# The elastic constant C12, formation energy, band gap and volume per atom of crystals of space group I-4 that contain antimony

This table collects 8 crystals of space group I-4 that contain antimony together with their elastic constant C12, formation energy, band gap and volume per atom. The values come from calculations with PBEsol, run in VASP 6.6.1. Keep in mind that calculations like these don't tell us whether all of these crystals can actually be made. Some of them exist only on paper.

```
crystal     C12 (GPa)  formation energy (eV/atom)  band gap (eV)  volume per atom (Å³)
InB4Sb4P           52                      0.3316          0.679                  18.8
Be2SiSnSb4         41                      0.0795          0.000                  25.9
Al4InSb4P          37                     −0.1713          1.138                  28.1
Al4GaSb5           34                     −0.1116          1.036                  29.2
Ga4InSb4P          33                     −0.1384          0.149                  27.6
Ga4InSb5           30                     −0.1081          0.000                  29.7
BSbO4              −2                     −1.6933          2.627                  13.2
ScSbO4             −5                     −2.0856          3.553                  26.3
```

- The highest elastic constant C12 belongs to InB4Sb4P (52 GPa), and the lowest to ScSbO4 (−5 GPa).
- There is a tendency here: a higher formation energy usually goes along with a higher elastic constant C12.
- Ga4InSb5 and Al4InSb4P go against this. With −0.1081 eV/atom, Ga4InSb5 has the higher formation energy (for Al4InSb4P it is −0.1713 eV/atom), but the elastic constant C12 of Ga4InSb5, 30 GPa, is lower than that of Al4InSb4P, 37 GPa.